The table below lists the surface energy, minimum direct gap, electron affinity and ionisation energy of 10 films with (11-20) faces, all calculated with PBEsol in GPAW.

| crystal | crystal structure | film | surface energy (J/m²) | minimum direct gap (eV) | electron affinity (eV) | ionisation energy (eV) |
|---|---|---|---|---|---|---|
| CaBe2As2(11-20) | P-3m1 | 5.8 Å | 0.824 | 1.114 | 3.5 | 4.20 |
| In2TeC(11-20) | R3m | 7.9 Å | 0.538 | 0.769 | 4.2 | 4.88 |
| AlGaSbAs(11-20) | P3m1 | 8.4 Å | 0.505 | 1.230 | 3.9 | 5.11 |
| Cs2NaBr3(11-20) | P-3m1 | 7.1 Å | 0.164 | 3.682 | 1.7 | 5.33 |
| GaCuS2(11-20) | P3m1 | 3.7 Å | 0.322 | 1.898 | 3.7 | 5.55 |
| MgZnTe2(11-20) | R3m | 8.8 Å | 0.322 | 2.092 | 3.5 | 5.55 |
| MgZnPI(11-20) | P3m1 | 8.5 Å | 0.300 | 1.668 | 4.0 | 5.59 |
| Cd2AsCl(11-20) | P3m1 | 4.4 Å | 0.144 | 2.022 | 3.9 | 5.59 |
| MgZnS2(11-20) | R3m | 7.8 Å | 0.549 | 2.823 | 3.4 | 6.25 |
| MgSe(11-20) | wurtzite | 8.4 Å | 0.466 | 2.843 | 3.5 | 6.36 |

Cs2NaBr3(11-20) comes out with the largest minimum direct gap in the table, 3.682 eV, while In2TeC(11-20) has the smallest, 0.769 eV. In general, the minimum direct gap goes down as the electron affinity goes up, although not in every case. One case that goes against this is Cd2AsCl(11-20) compared with CaBe2As2(11-20). With an electron affinity of 3.9 eV against 3.5 eV, Cd2AsCl(11-20) has the larger electron affinity, but its minimum direct gap of 2.022 eV is larger than the 1.114 eV of CaBe2As2(11-20). We split the table into the 3 crystals that contain arsenic and the others. The mean minimum direct gap is 1.455 eV for the first group and 2.254 eV for the second.